Using PBE+D3(BJ) in the unnamed plane-wave code, we calculated the lattice parameter b and minimum optical phonon frequency of 9 crystals of space group P2/m that contain chlorine, and the results are listed below.

```
crystal     b (Å)  min. optical phonon at Γ (cm⁻¹)
CuSbCl4    3.7596                              -84
ScCuCl4    3.6263                              -56
Sc2PBrCl2  4.1033                              -55
Lu2PBrCl2  4.3735                              -53
YCuCl4     3.8254                              -53
GaCuCl4    3.5533                              -35
InCuCl4    3.7180                              -33
Al2PBrCl2  3.7457                               17
CaCdCl4    3.9628                               53
```

In this table, lattice parameter b and minimum optical phonon frequency show no clear relation to each other. Despite nearly matching lattice parameter b (3.7596 Å for CuSbCl4, 3.7457 Å for Al2PBrCl2), the two differ clearly in minimum optical phonon frequency, with -84 cm⁻¹ and 17 cm⁻¹.

In the phonon table, a negative frequency stands for an imaginary one. It means the structure is not stable in this form.